# Calculated mean nearest-neighbour distance, density of states near the Fermi level, surface energy and work function of films with (110) faces

We report the mean nearest-neighbour distance, density of states near the Fermi level, surface energy and work function of 13 films with (110) faces, calculated at the PBE level with VASP 6.6.1.

```
crystal        crystal structure    film  mean nearest-neighbour distance (Å)  DOS within 0.2 eV of the Fermi level (states/eV per atom)  surface energy (J/m²)  work function (eV)
Pd(110)                      fcc   5.6 Å                                 2.72                                                      2.495                  1.655                 5.0
CuPt3(110)                  Pmmm   6.8 Å                                 2.70                                                      1.620                  1.455                 5.6
IrMo(110)                   Pmma   7.1 Å                                 2.59                                                      1.096                  3.107                 4.5
TaNbW3(110)                 I4mm   6.8 Å                                 2.72                                                      1.069                  3.006                 4.7
AlCo(110)              CsCl type  10.1 Å                                 2.44                                                      0.590                  2.147                 4.9
NbNiSi(110)         half-Heusler   6.0 Å                                 2.40                                                      0.590                  1.861                 4.5
MnNi(110)                 P4/mmm   8.3 Å                                 2.48                                                      0.585                  1.697                 4.6
MoSiGe(110)                 I4mm   9.3 Å                                 2.57                                                      0.582                  1.882                 4.2
ZrTiN2(110)               P4/mmm   4.4 Å                                 2.12                                                      0.574                  1.293                 2.5
AgPb(110)              CsCl type  15.5 Å                                 3.08                                                      0.465                  0.402                 4.0
AlNiPdBi(110)             Pmn2_1  10.5 Å                                 2.54                                                      0.446                  0.811                 4.2
TiC(110)               rock salt  12.3 Å                                 2.11                                                      0.362                  3.600                 3.9
InN(110)               rock salt  10.0 Å                                 2.27                                                      0.154                  1.392                 4.5
```

As a general tendency, the work function is larger in crystals whose density of states near the Fermi level is higher. For ZrTiN2(110) and InN(110) the pattern is reversed: ZrTiN2(110) leads in density of states near the Fermi level (0.574 states/eV per atom against 0.154 states/eV per atom), yet its work function is smaller (2.5 eV against 4.5 eV). The density of states near the Fermi level hardly separates MnNi(110) (0.585 states/eV per atom) from ZrTiN2(110) (0.574 states/eV per atom), whereas the work function does (4.6 eV versus 2.5 eV).